Effective electron mass, band gap and density across a set of crystals of space group R3

We start from 16 crystals of space group R3. For each of them the table gives the effective electron mass, band gap and density, calculated at the PBEsol level with VASP 6.6.1.

```json
[
  {"crystal": "Ti3WPb3O12", "electron mass (mₑ)": 3.40, "band gap (eV)": 3.345, "density (g/cm³)": 5.68},
  {"crystal": "HfNiBi2O6", "electron mass (mₑ)": 1.30, "band gap (eV)": 1.314, "density (g/cm³)": 9.62},
  {"crystal": "AlCoBi2O6", "electron mass (mₑ)": 0.90, "band gap (eV)": 0.707, "density (g/cm³)": 9.16},
  {"crystal": "Li2Nb2S3O3", "electron mass (mₑ)": 0.74, "band gap (eV)": 0.653, "density (g/cm³)": 3.91},
  {"crystal": "Sc3InO6", "electron mass (mₑ)": 0.57, "band gap (eV)": 3.963, "density (g/cm³)": 4.83},
  {"crystal": "CaAlSnBO6", "electron mass (mₑ)": 0.51, "band gap (eV)": 3.014, "density (g/cm³)": 4.11},
  {"crystal": "YAlGaBiO6", "electron mass (mₑ)": 0.48, "band gap (eV)": 2.904, "density (g/cm³)": 7.39},
  {"crystal": "ScAl2GaSe6", "electron mass (mₑ)": 0.36, "band gap (eV)": 0.729, "density (g/cm³)": 4.97},
  {"crystal": "LaScIn2O6", "electron mass (mₑ)": 0.34, "band gap (eV)": 2.590, "density (g/cm³)": 6.37},
  {"crystal": "Sc2Al3In3O12", "electron mass (mₑ)": 0.34, "band gap (eV)": 3.070, "density (g/cm³)": 5.48},
  {"crystal": "MgHfCdGeO6", "electron mass (mₑ)": 0.33, "band gap (eV)": 2.987, "density (g/cm³)": 7.29},
  {"crystal": "Zr3Sn3N8", "electron mass (mₑ)": 0.28, "band gap (eV)": 1.076, "density (g/cm³)": 5.74},
  {"crystal": "LuGa2InO6", "electron mass (mₑ)": 0.26, "band gap (eV)": 2.541, "density (g/cm³)": 7.72},
  {"crystal": "ScAlGa3InN6", "electron mass (mₑ)": 0.20, "band gap (eV)": 1.816, "density (g/cm³)": 5.41},
  {"crystal": "MgZn4CdO6", "electron mass (mₑ)": 0.16, "band gap (eV)": 0.830, "density (g/cm³)": 5.47},
  {"crystal": "Ga5InN6", "electron mass (mₑ)": 0.14, "band gap (eV)": 1.360, "density (g/cm³)": 6.32}
]
```

The density is highest for HfNiBi2O6, at 9.62 g/cm³, and lowest for Li2Nb2S3O3, at 3.91 g/cm³. Sorting the crystals by density does not bring any order into the band gap. Averaged over the 3 crystals that contain bismuth, the density is 8.72 g/cm³. For the remaining crystals the average is 5.64 g/cm³. Compare Ti3WPb3O12 and Zr3Sn3N8. The density hardly differs (5.68 g/cm³ against 5.74 g/cm³), while the band gap differs clearly (3.345 eV against 1.076 eV).

Calculations of this kind do not tell us whether all of these crystals can be made, and some of them exist only on paper.